# Computed density of states near the Fermi level and Fermi velocity for crystals that contain sulfur

The table below collects the density of states near the Fermi level and Fermi velocity for 6 crystals that contain sulfur, computed with r2SCAN in Quantum ESPRESSO 7.5. These calculations start from structures relaxed earlier with another method, namely PBE. One column doesn't come from the calculations at all. The mean atomic mass follows directly from each formula.

```
crystal    structure  mean atomic mass (u)  DOS within 0.2 eV of the Fermi level (states/eV per atom)  mean Fermi velocity (×10⁵ m/s)
TiS      zinc blende                  40.0                                                        1.3                             2.1
TiS        NiAs type                  40.0                                                        0.6                             2.8
TiS        rock salt                  40.0                                                        1.0                             5.5
NiS        NiAs type                  45.4                                                        0.6                             3.5
ScTaS2         P-3m1                  72.5                                                        0.3                             3.2
HgS        rock salt                 116.3                                                        0.4                             5.1
```

If we look down the density of states near the Fermi level column, TiS (zinc blende) has the highest density of states near the Fermi level, 1.3 states/eV per atom, while ScTaS2 has the lowest density of states near the Fermi level, 0.3 states/eV per atom. As a rough rule in this table, a higher density of states near the Fermi level goes along with a lower mean atomic mass, with some exceptions. Take HgS and ScTaS2, though. The density of states near the Fermi level of HgS is higher, 0.4 states/eV per atom to 0.3 states/eV per atom, but its mean atomic mass, at 116.3 u, is higher than the 72.5 u of ScTaS2. The 3 crystals that contain titanium have a mean density of states near the Fermi level of 1.0 states/eV per atom, and the rest a mean of 0.4 states/eV per atom.